Using VASP with rev-vdW-DF2, we computed the lattice parameter c and Fermi velocity of 12 crystals of the WC type, and the table reports the results. The mean atomic mass in the table is not a result of the calculations but follows directly from the formula.

| crystal | c (Å) | mean Fermi velocity (×10⁵ m/s) | mean atomic mass (u) |
|---|---|---|---|
| BN | 2.232 | 8.62 | 12 |
| SiC | 2.571 | 10.65 | 20 |
| CrN | 2.592 | 3.31 | 33 |
| GeC | 2.776 | 9.70 | 42 |
| MoN | 2.843 | 6.20 | 55 |
| SnC | 3.055 | 7.91 | 65 |
| BeAl | 3.973 | 11.36 | 18 |
| FeNi | 4.092 | 3.10 | 57 |
| CoRh | 4.163 | 3.34 | 81 |
| NiMo | 4.275 | 4.39 | 77 |
| IrRu | 4.334 | 5.44 | 147 |
| InCd | 5.477 | 12.43 | 114 |

In general, the mean atomic mass is higher where the lattice parameter c is larger, with some exceptions. BeAl runs against this trend. Its lattice parameter c is larger than that of GeC (3.973 Å against 2.776 Å), yet its mean atomic mass is lower (18 u against 42 u). The values of the lattice parameter c span a range between BN, at 2.232 Å, and InCd, at 5.477 Å.